Calculated transverse speed of sound, elastic constant C33 and Young's modulus for a set of crystals that contain arsenic

For 11 crystals that contain arsenic, transverse speed of sound, elastic constant C33 and Young's modulus were calculated with PBEsol in the unnamed code and are tabulated below.

| crystal | structure | transverse speed of sound (km/s) | C33 (GPa) | Young's modulus (GPa) |
|---|---|---|---|---|
| TiNbAsC | P4/mmm | 3.994 | 427.4 | 274.6 |
| Li5ZrAs2N | P4/mmm | 3.602 | 212.7 | 113.1 |
| Zr2AsN | P4/mmm | 3.583 | 388.1 | 228.9 |
| Ga7As3P4 | R3 | 3.223 | 160.8 | 121.1 |
| KLi2AsO4 | I-42m | 3.179 | 71.4 | 82.1 |
| AlInAs2 | P-4m2 | 2.595 | 90.0 | 82.7 |
| Ga2InAs3 | I-4m2 | 2.550 | 96.9 | 89.2 |
| AlGa3Cd4As4S4 | R3m | 2.437 | 125.9 | 76.1 |
| In5AsP3N | R3m | 2.341 | 132.0 | 76.0 |
| NaZnAs | P4/nmm | 2.279 | 67.3 | 59.6 |
| In2AsN | P-4m2 | 2.183 | 93.7 | 80.6 |

A higher elastic constant C33 tends to go with a higher Young's modulus. In5AsP3N and AlInAs2 run against this trend. The elastic constant C33 of In5AsP3N is higher (132.0 GPa against 90.0 GPa), but its Young's modulus is lower (76.0 GPa against 82.7 GPa). The trend also fails for AlGa3Cd4As4S4 versus KLi2AsO4, where the higher elastic constant C33 of AlGa3Cd4As4S4 (125.9 GPa vs. 71.4 GPa) is accompanied by a lower Young's modulus (76.1 GPa vs. 82.1 GPa). The elastic constant C33 ranges from 67.3 GPa for NaZnAs to 427.4 GPa for TiNbAsC.